## Shear modulus, elastic constant C44 and mean nearest-neighbour distance computed for crystals of three elements

We calculate the shear modulus, elastic constant C44 and mean nearest-neighbour distance of 10 crystals of three elements with PET-OMat-S in UPET 0.3.1, and the following table reports the results. The mean atomic mass does not come from the calculations. It follows directly from the formula.

| crystal | structure | shear modulus (GPa) | C44 (GPa) | mean atomic mass (u) | mean nearest-neighbour distance (Å) |
|---|---|---|---|---|---|
| Zn2CdSe3 | P6_3mc | 21.61 | 19.24 | 80 | 2.5164 |
| Si3Ge4Pb | P3m1 | 29.30 | 28.32 | 73 | 2.4698 |
| NbSnH4 | R-3m | 18.31 | 2.94 | 36 | 2.0027 |
| VSi4C5 | P3m1 | 126.86 | 84.35 | 22 | 1.9002 |
| TaNb2B2 | P4/mbm | 166.99 | 179.13 | 78 | 2.2423 |
| ZnBe4Pd | F-43m | 108.51 | 110.04 | 35 | 2.3055 |
| Ga2TlP3 | I-4m2 | 35.99 | 47.94 | 73 | 2.4376 |
| CoNi2Pd | P-6m2 | 72.22 | 53.38 | 71 | 2.4853 |
| TaW2N3 | P-6m2 | 147.72 | 107.15 | 98 | 2.2049 |
| Fe5NiTe6 | P-3m1 | 35.80 | 31.90 | 92 | 2.5640 |

On the whole, the shear modulus grows with the elastic constant C44, although the trend admits exceptions. ZnBe4Pd and VSi4C5 depart from the trend. With an elastic constant C44 of 110.04 GPa, ZnBe4Pd exceeds VSi4C5 (84.35 GPa), yet the shear modulus of ZnBe4Pd, 108.51 GPa, is lower than that of VSi4C5, 126.86 GPa. TaNb2B2 shows the highest shear modulus in the table (166.99 GPa), while NbSnH4 shows the lowest (18.31 GPa).